## Calculated density of states near the Fermi level and work function of films with (11-20) faces

We compute the density of states near the Fermi level and work function of 8 films with (11-20) faces with PBE, using VASP, and collect the results in the table below. The geometries stem from an earlier relaxation at the PBEsol level.

| crystal | crystal structure | film | DOS within 0.2 eV of the Fermi level (states/eV per atom) | work function (eV) |
|---|---|---|---|---|
| Ti2Ga(11-20) | P6_3/mmc | 9.0 Å | 1.36 | 4.290 |
| Al5Sb2As3(11-20) | – | 9 Å, Sb at the surface | 0.27 | 4.846 |
| NiRuGe4(11-20) | R-3m | 8.1 Å | 0.54 | 4.516 |
| TiAl3Cu(11-20) | P3m1 | 8.3 Å | 0.77 | 3.923 |
| In2AsP(11-20) | R-3m | 3.9 Å | 0.30 | 4.607 |
| Si3Ge2C(11-20) | P3m1 | 5.4 Å | 0.40 | 4.795 |
| CoNiSi2Ge2(11-20) | R-3m | 5.8 Å | 0.64 | 4.710 |
| Ta2C(11-20) | CdI2 type | 4.6 Å | 0.77 | 3.646 |

A larger work function mostly goes with a lower density of states near the Fermi level in this set. One exception is Ti2Ga(11-20): its work function is larger than that of Ta2C(11-20) (4.290 eV against 3.646 eV), yet its density of states near the Fermi level is higher (1.36 states/eV per atom against 0.77 states/eV per atom). For the 3 entries that contain germanium, the average work function comes to 4.674 eV, while the remaining entries average 4.262 eV. The largest work function belongs to Al5Sb2As3(11-20) (4.846 eV) and the smallest work function to Ta2C(11-20) (3.646 eV).